## Results for point defects in crystals that contain carbon: distance to the site's neighbours, density of states near the Fermi level and change in volume per atom

Below are distance to the site's neighbours, density of states near the Fermi level and change in volume per atom for 12 point defects in crystals that contain carbon, as obtained from calculations with PBE in Quantum ESPRESSO.

```
crystal    crystal structure                                                               defect  mean distance to neighbours (Å)  DOS within 0.4 eV of the Fermi level (states/eV per atom)  change in volume (%)
Nb2CN                   Imm2                                                                25% S                            2.393                                                        0.5                  5.40
NbVCN                    R3m                                           Cl-doped, cell of 28 atoms                            2.507                                                        0.6                  3.93
HfTiC                    R3m                      25% P, +0.5% biaxial strain in the (0001) plane                            2.395                                                        0.7                  2.25
Ta2Nb4CN2                 C2                                                             8.33% Pb                            2.472                                                        0.4                  2.17
NbMoCN                   R3m                                                                25% O                            2.368                                                        0.4                  1.51
WC                   WC type  P-doped, +0.5% biaxial strain in the (0001) plane, cell of 36 atoms                            2.318                                                        0.1                  1.05
TaSiC2                P6_3mc                                            P-doped, cell of 48 atoms                            2.406                                                        0.3                  0.67
ZrHfCN                   R3m                                           Sn-doped, cell of 28 atoms                            2.353                                                        0.3                  0.66
Ta3NbC4                Pm-3m                                           Hf-doped, cell of 32 atoms                            2.257                                                        0.3                  0.63
V3CN2                  P-3m1                                            B-doped, cell of 24 atoms                            2.096                                                        0.7                  0.61
VInC2                   P3m1                                                                25% N                            1.883                                                        0.5                 -1.89
ZrC                rock salt                                                               25% Ta                            2.320                                                        0.2                 -4.23
```

Where the change in volume per atom is larger, the distance to the site's neighbours is usually larger too. Compared with Ta2Nb4CN2 with 8.33% Pb, Nb2CN with 25% S has a larger change in volume per atom (5.40 % against 2.17 %) but a smaller distance to the site's neighbours (2.393 Å against 2.472 Å), contrary to the tendency.